For 11 crystals that contain selenium I calculated the minimum direct gaps with HSE06, using PySCF, and the following table sets out the results. Before these calculations, the structures had been relaxed with another method, namely PBEsol. The mean atomic mass is taken from the formula, so it is not a calculated result like the rest of the table.

```json
[
  {"crystal": "ZnHgSe2 (P6_3mc)", "minimum direct gap (eV)": 0.471, "mean atomic mass (u)": 106},
  {"crystal": "Cd2HgSe3 (I-4m2)", "minimum direct gap (eV)": 0.623, "mean atomic mass (u)": 110},
  {"crystal": "Cd3HgSe4 (Cm)", "minimum direct gap (eV)": 0.808, "mean atomic mass (u)": 107},
  {"crystal": "Cd3Te2Se (I-4m2)", "minimum direct gap (eV)": 1.212, "mean atomic mass (u)": 112},
  {"crystal": "CdSe (zinc blende)", "minimum direct gap (eV)": 1.234, "mean atomic mass (u)": 96},
  {"crystal": "ZnCdSe2 (P6_3mc)", "minimum direct gap (eV)": 1.420, "mean atomic mass (u)": 84},
  {"crystal": "Zn4TeSe2S (P-42m)", "minimum direct gap (eV)": 1.848, "mean atomic mass (u)": 72},
  {"crystal": "Ba4Te3Se (Pm-3m)", "minimum direct gap (eV)": 2.107, "mean atomic mass (u)": 126},
  {"crystal": "VCu3Se4 (P-43m)", "minimum direct gap (eV)": 2.166, "mean atomic mass (u)": 70},
  {"crystal": "Cs2HgSe (Heusler)", "minimum direct gap (eV)": 2.537, "mean atomic mass (u)": 136},
  {"crystal": "Sr4Te3Se (Pm-3m)", "minimum direct gap (eV)": 2.645, "mean atomic mass (u)": 102}
]
```

If there is a connection between mean atomic mass and minimum direct gap in these crystals, the table does not show it clearly. The mean minimum direct gap is 1.059 eV for the 5 crystals that contain cadmium and 1.962 eV for all others.